## Band gap and volume per atom of crystals with the half-Heusler structure that contain tin

This table covers 17 crystals with the half-Heusler structure that contain tin. For each crystal it gives the band gap and volume per atom. The values come from calculations with r2SCAN in GPAW.

| crystal | band gap (eV) | volume per atom (Å³) |
|---|---|---|
| NbCoSn | 1.2 | 17.4 |
| TiPtSn | 1.0 | 19.8 |
| ZrNiSn | 0.6 | 19.0 |
| ZrPdSn | 0.6 | 21.4 |
| TiPdSn | 0.6 | 19.6 |
| TiNiSn | 0.5 | 17.1 |
| HfNiSn | 0.5 | 18.7 |
| HfPdSn | 0.5 | 21.1 |
| LiAlSn | 0.4 | 22.0 |
| ScAuSn | 0.2 | 22.6 |
| MgCuSn | 0.0 | 19.7 |
| ScAgSn | 0.0 | 22.7 |
| LiInSn | 0.0 | 25.3 |
| InAgSn | 0.0 | 26.1 |
| ScCuSn | 0.0 | 19.9 |
| MgAuSn | 0.0 | 22.3 |
| LiMgSn | 0.0 | 21.8 |

InAgSn has the largest volume per atom, with 26.1 Å³. TiNiSn has the smallest, with 17.1 Å³. As a rule, a larger band gap goes with a smaller volume per atom in this table. Compare TiPtSn with TiNiSn. TiPtSn has a band gap of 1.0 eV, TiNiSn one of 0.5 eV. Still, TiPtSn has a larger volume per atom, with 19.8 Å³ against 17.1 Å³. LiAlSn and MgCuSn are another exception. LiAlSn has the larger band gap, with 0.4 eV against 0.0 eV. Yet its volume per atom of 22.0 Å³ is larger than that of MgCuSn, which is 19.7 Å³.